### Calculated mean nearest-neighbour distance and surface energy of films with (100) faces

The table below gives the mean nearest-neighbour distance and surface energy of 16 films with (100) faces, as calculated with SevenNet-0 in SevenNet.

\begin{tabular}{lrrrr}
\hline
crystal & crystal structure & film & mean nearest-neighbour distance (Å) & surface energy (J/m²) \\
\hline
ZrTiO4(100) & Pmn2\_1 & 3.9 Å & 1.8579 & 0.42 \\
YTaO4(100) & P2\_1 & 5.2 Å & 1.9972 & 0.89 \\
CoCu4(100) & C2/m & 3.6 Å & 2.4804 & 1.56 \\
ZnCd2Te3(100) & Imm2 & 4.5 Å & 2.6753 & 0.13 \\
Al5GaAs6(100) & C2/m & 20.0 Å & 2.5753 & 0.22 \\
Ni2SiGe(100) & Pmn2\_1 & 8.5 Å & 2.3001 & 1.27 \\
ZrHf3N4(100) & Imm2 & 6.3 Å & 2.1594 & 2.07 \\
Ba2IrO4(100) & I4/mmm & 8.0 Å & 2.2103 & 0.59 \\
Zr4Hf2C3N3(100) & C2/m & 9.8 Å & 2.2020 & 2.63 \\
HfO2(100) & P4\_2/nmc & 8.9 Å & 2.0676 & 1.36 \\
HfNbO4(100) & P-42\_1m & 4.8 Å & 1.9304 & 0.90 \\
NiPtSi(100) & I-4m2 & 3.9 Å & 2.3225 & 1.42 \\
FeCoNi(100) & I4mm & 6.2 Å & 2.4358 & 2.21 \\
TiCo2MoSi2(100) & Pmn2\_1 & 3.6 Å & 2.3307 & 2.21 \\
ZrO2(100) & P4\_2/nmc & 10.8 Å & 2.0642 & 0.94 \\
Sr2FeCuSO3(100) & P4/nmm & 9.6 Å & 2.1667 & 0.71 \\
\hline
\end{tabular}

In this table, the surface energy does not follow the mean nearest-neighbour distance in any clear way. Of all crystals listed, ZnCd2Te3(100) has the largest mean nearest-neighbour distance, at 2.6753 Å, and ZrTiO4(100) the smallest, at 1.8579 Å.